**Young's modulus, maximum zone-centre phonon frequency without LO shift and longitudinal speed of sound computed for crystals of space group Cm**

The table listed the Young's modulus, maximum zone-centre phonon frequency without LO shift and longitudinal speed of sound of 17 crystals of space group Cm, calculated with MACE-MPA-0 in MACE.

```json
[
  {"crystal": "B3AsP2", "Young's modulus (GPa)": 240.56, "max. phonon at Γ, no LO shift (cm⁻¹)": 583, "longitudinal speed of sound (km/s)": 8.8},
  {"crystal": "Nb2AsP3", "Young's modulus (GPa)": 200.58, "max. phonon at Γ, no LO shift (cm⁻¹)": 343, "longitudinal speed of sound (km/s)": 6.7},
  {"crystal": "CoPd2Pt", "Young's modulus (GPa)": 193.28, "max. phonon at Γ, no LO shift (cm⁻¹)": 209, "longitudinal speed of sound (km/s)": 4.6},
  {"crystal": "Mg2Al3GaO8", "Young's modulus (GPa)": 162.96, "max. phonon at Γ, no LO shift (cm⁻¹)": 780, "longitudinal speed of sound (km/s)": 8.2},
  {"crystal": "ScNb2AlO8", "Young's modulus (GPa)": 156.24, "max. phonon at Γ, no LO shift (cm⁻¹)": 871, "longitudinal speed of sound (km/s)": 7.6},
  {"crystal": "MgGeO3", "Young's modulus (GPa)": 133.66, "max. phonon at Γ, no LO shift (cm⁻¹)": 765, "longitudinal speed of sound (km/s)": 6.4},
  {"crystal": "Hf5Se3S", "Young's modulus (GPa)": 107.03, "max. phonon at Γ, no LO shift (cm⁻¹)": 248, "longitudinal speed of sound (km/s)": 3.7},
  {"crystal": "Y2HfSiO7", "Young's modulus (GPa)": 97.72, "max. phonon at Γ, no LO shift (cm⁻¹)": 903, "longitudinal speed of sound (km/s)": 5.5},
  {"crystal": "Al5As4P", "Young's modulus (GPa)": 96.44, "max. phonon at Γ, no LO shift (cm⁻¹)": 393, "longitudinal speed of sound (km/s)": 6.3},
  {"crystal": "Al3Ga4As7", "Young's modulus (GPa)": 88.63, "max. phonon at Γ, no LO shift (cm⁻¹)": 336, "longitudinal speed of sound (km/s)": 5.2},
  {"crystal": "Ga5SbAs4", "Young's modulus (GPa)": 74.89, "max. phonon at Γ, no LO shift (cm⁻¹)": 243, "longitudinal speed of sound (km/s)": 4.3},
  {"crystal": "GaIn2As2P", "Young's modulus (GPa)": 68.23, "max. phonon at Γ, no LO shift (cm⁻¹)": 323, "longitudinal speed of sound (km/s)": 4.4},
  {"crystal": "Si3Ge3SnC", "Young's modulus (GPa)": 64.99, "max. phonon at Γ, no LO shift (cm⁻¹)": 526, "longitudinal speed of sound (km/s)": 4.6},
  {"crystal": "AlIn5As6", "Young's modulus (GPa)": 58.76, "max. phonon at Γ, no LO shift (cm⁻¹)": 323, "longitudinal speed of sound (km/s)": 4.1},
  {"crystal": "Zr2V2SeS7", "Young's modulus (GPa)": 51.44, "max. phonon at Γ, no LO shift (cm⁻¹)": 347, "longitudinal speed of sound (km/s)": 4.1},
  {"crystal": "GeSnS2", "Young's modulus (GPa)": 37.67, "max. phonon at Γ, no LO shift (cm⁻¹)": 245, "longitudinal speed of sound (km/s)": 3.4},
  {"crystal": "Hg2SeS", "Young's modulus (GPa)": 35.51, "max. phonon at Γ, no LO shift (cm⁻¹)": 244, "longitudinal speed of sound (km/s)": 2.9}
]
```

A higher longitudinal speed of sound mostly went together with a higher Young's modulus. The tendency did not hold for Si3Ge3SnC and Hf5Se3S. With a higher longitudinal speed of sound (4.6 km/s against 3.7 km/s), Si3Ge3SnC nevertheless had the lower Young's modulus of the two (64.99 GPa against 107.03 GPa).

Another exception was found for Al5As4P and CoPd2Pt. Although Al5As4P had the higher longitudinal speed of sound, at 6.3 km/s compared with 4.6 km/s for CoPd2Pt, its Young's modulus (96.44 GPa) was lower than that of CoPd2Pt (193.28 GPa). Averaged over the 4 crystals that contain sulfur, the Young's modulus was 57.91 GPa, and over the rest 125.92 GPa.